Maximum gap near the Fermi level, change in volume per atom and substitution energy, point defects in crystals that contain oxygen

The table lists maximum gap near the Fermi level, change in volume per atom and substitution energy for 16 point defects in crystals that contain oxygen. All values are calculated with LDA in the unnamed plane-wave code.

```
crystal     crystal structure                                                               defect  max. gap near the Fermi level (eV)  change in volume (%)  substitution energy (eV)
MgSiO3                    R-3                                           Au-doped, cell of 70 atoms                                3.50                 1.656                     8.677
LaYO3                   P-3m1                                            P-doped, cell of 30 atoms                                2.43                 5.383                     7.992
ZrGeO4                   F222  As-doped, +1.5% biaxial strain in the (110) plane, cell of 30 atoms                                1.16                 5.252                     7.375
Ti2NbVO8                   Cm                                           Pb-doped, cell of 36 atoms                                1.13                 3.828                     5.814
Al3GaO6                    R3                                           Sn-doped, cell of 40 atoms                                3.55                 2.675                     3.672
LaYNb2O8                   C2                                           Mo-doped, cell of 24 atoms                                2.74                −0.232                     3.257
LiNbO2               P6_3/mmc                                            N-doped, cell of 32 atoms                                1.30                 0.749                     3.147
Cs2RbTaO8               I-42m                                            N-doped, cell of 24 atoms                                1.81                 0.803                     2.891
ScAlGaInO6                 R3                                           Si-doped, cell of 40 atoms                                3.08                 0.103                     2.625
InGaZnO4                  R3m                                           Ge-doped, cell of 28 atoms                                1.13                 1.203                     1.685
ZrTiO4                  I-4m2    Nb-doped, −1% biaxial strain in the (001) plane, cell of 30 atoms                                2.75                 1.048                     1.359
Na3ClO                  Pm-3m                                           Br-doped, cell of 40 atoms                                2.17                 0.585                     0.201
ZrTi2Pb3O9                 Cm                                            F-doped, cell of 30 atoms                                2.28                 0.558                    −0.104
BaTiO3                   Amm2                                           Sr-doped, cell of 40 atoms                                2.02                −0.800                    −0.121
AlGaBi2O6                  R3                                           Mg-doped, cell of 40 atoms                                3.19                −1.974                    −1.256
KCoO2                  P4/nmm                                           Mn-doped, cell of 32 atoms                                0.23                 0.305                    −1.573
```

Mostly, a crystal with a larger change in volume per atom also has a higher substitution energy. Against the trend, Nb-doped ZrTiO4 has a larger change in volume per atom than Mo-doped LaYNb2O8, 1.048 % against −0.232 %, while its substitution energy of 1.359 eV is lower than the 3.257 eV of Mo-doped LaYNb2O8. Au-doped MgSiO3 tops the table in substitution energy with 8.677 eV, and Mn-doped KCoO2 comes last with −1.573 eV.

Neutral defects only, with energies taken relative to the pure elements as the source and sink of atoms.